The following table covers 16 crystals that contain platinum. It shows their calculated density and volume per atom, obtained with PBE in VASP. Unlike the other columns, the mean atomic mass was not computed. It is simply read off from the formula.

```
crystal,structure,density (g/cm³),mean atomic mass (u),volume per atom (Å³)
TiPt,CsCl type,12.55,121.47,16.1
Pd4Pt,P4/mmm,8.57,124.15,24.1
Al3Pt,P-4m2,6.49,69.01,17.7
MnPt2,P-6m2,9.38,148.37,26.3
PtSe2,Pnnm,9.14,117.67,21.4
MgPtS3,P6/mmm,4.35,63.11,24.1
PtMo,Pmma,15.74,145.52,15.3
Pt2B,P6_3/mmc,17.02,133.66,13.0
K2Pt,antifluorite,4.01,91.09,37.7
Pt3Te,Cu3Au type,16.75,178.21,17.7
YPt4,P-3m1,16.70,173.85,17.3
Pd4Pt,Im-3m,10.30,124.15,20.0
FePt5,P-6m2,18.85,171.87,15.1
PtP4,Pm-3m,5.18,63.80,20.5
Ag2Pt,antifluorite,11.06,136.94,20.6
Pt2Ir,P6/mmm,20.58,194.13,15.7
```

- The largest volume per atom in this set belongs to K2Pt, and the smallest volume per atom belongs to Pt2B. Their values are 37.7 Å³ and 13.0 Å³.
- Compare the columns for density and volume per atom. Where the density is higher, the volume per atom is mostly smaller.
- The tendency does not hold everywhere. Take MnPt2 and PtP4. The density of MnPt2 is 9.38 g/cm³ and that of PtP4 is 5.18 g/cm³, so MnPt2 has the higher density. Even so, the volume per atom of MnPt2 is larger than that of PtP4, 26.3 Å³ compared with 20.5 Å³.
- The atoms of MnPt2 take up more room than those of PtP4, yet MnPt2 is the denser of the two. The reason is that its atoms are heavier on average, 148.37 u against 63.80 u. Density is the mean atomic mass divided by the volume per atom, so the heavier atoms more than make up for the extra room.